# Calculated work function and density of states near the Fermi level of films with (11-20) faces that contain bismuth

The following table holds calculated work function and density of states near the Fermi level for 9 films with (11-20) faces that contain bismuth. The calculations used PBEsol and were run in VASP.

| crystal | crystal structure | film | work function (eV) | DOS within 0.2 eV of the Fermi level (states/eV per atom) |
|---|---|---|---|---|
| Bi2TeSe(11-20) | R-3m | 7.0 Å | 4.420 | 0.61 |
| NiPdBi2(11-20) | P-3m1 | 6.3 Å | 4.460 | 0.82 |
| ZnSnBi2(11-20) | R3m | 6.9 Å | 4.499 | 0.58 |
| Bi(11-20) | R-3m | 18.1 Å | 4.129 | 0.40 |
| Mg3Cd2Bi5(11-20) | – | 9 Å, Cd at the surface | 3.869 | 0.30 |
| PdBi(11-20) | NiAs type | 8.5 Å | 4.376 | 0.51 |
| Li4InAg2Bi(11-20) | R3m | 11.6 Å | 3.821 | 0.29 |
| Mg3Zn2Bi5(11-20) | – | 9 Å, Zn at the surface | 3.976 | 0.32 |
| CuBi(11-20) | NiAs type | 4.3 Å | 4.073 | 0.32 |

The highest density of states near the Fermi level in the table belongs to NiPdBi2(11-20), the lowest density of states near the Fermi level to Li4InAg2Bi(11-20). Crystals with a larger work function tend to have a higher density of states near the Fermi level as well, though not without exception. The tendency does not hold for ZnSnBi2(11-20) and Bi2TeSe(11-20). Although ZnSnBi2(11-20) has a larger work function (4.499 eV, compared with 4.420 eV), its density of states near the Fermi level is lower: 0.58 states/eV per atom against 0.61 states/eV per atom.